## Point defects in crystals that contain cadmium, calculated maximum shift of a host atom and maximum gap near the Fermi level

This table holds calculated maximum shift of a host atom and maximum gap near the Fermi level of 16 point defects in crystals that contain cadmium. Method: PBEsol, program: VASP 6.6.1.

| crystal | crystal structure | defect | max. shift of a host atom (Å) | max. gap near the Fermi level (eV) |
|---|---|---|---|---|
| Zn2BeCd3S6 | P3m1 | Xe interstitial, cell of 37 atoms | 2.21 | 1.0 |
| Cd3HgSeS3 | P3m1 | S-on-Hg antisite, cell of 32 atoms | 1.65 | 0.5 |
| Cd5HgS6 | Pm | S vacancy (site 4 of 6), cell of 23 atoms | 1.13 | 1.3 |
| Cd4SeS3 | P3m1 | S vacancy (site 3 of 3), cell of 31 atoms | 0.75 | 1.1 |
| CdHg2Se3 | C2 | Se vacancy (2-fold site), cell of 23 atoms | 0.61 | 0.8 |
| CdAs2 | I4_122 | H interstitial, cell of 25 atoms | 0.56 | 0.3 |
| MgCd4Te4Se | Cm | Cd vacancy (site 2 of 4), cell of 29 atoms | 0.34 | 1.1 |
| Mg2ZnCdO4 | P3m1 | Mg-on-Cd antisite, cell of 32 atoms | 0.23 | 1.3 |
| ZnCdGe2O6 | R3 | Zn vacancy, cell of 39 atoms | 0.22 | 2.1 |
| ZnCd3S4 | P-43m | Cd interstitial, cell of 33 atoms | 0.20 | 0.9 |
| Zn5Cd3Se4S4 | Cm | Zn-on-Cd antisite (site 1 of 3), cell of 32 atoms | 0.16 | 1.1 |
| ZnCdSiO4 | I2_12_12_1 | Cd vacancy, cell of 27 atoms | 0.16 | 2.2 |
| CdTe | wurtzite | Cd interstitial, cell of 37 atoms | 0.13 | 0.3 |
| Mg3CdO4 | Pm-3m | Mg-on-Cd antisite, cell of 32 atoms | 0.12 | 1.3 |
| MnCdSe2 | C2/m | Mn-on-Cd antisite, cell of 32 atoms | 0.11 | 0.2 |
| AlInCdO4 | Cm | Cd vacancy, −1.6% biaxial strain in the (11-20) plane, cell of 27 atoms | 0.10 | 1.3 |

The maximum shift of a host atom does not follow the maximum gap near the Fermi level in any clear way here. Of all crystals here, the Cd vacancy in ZnCdSiO4 has the largest maximum gap near the Fermi level and the Mn-on-Cd antisite in MnCdSe2 the smallest.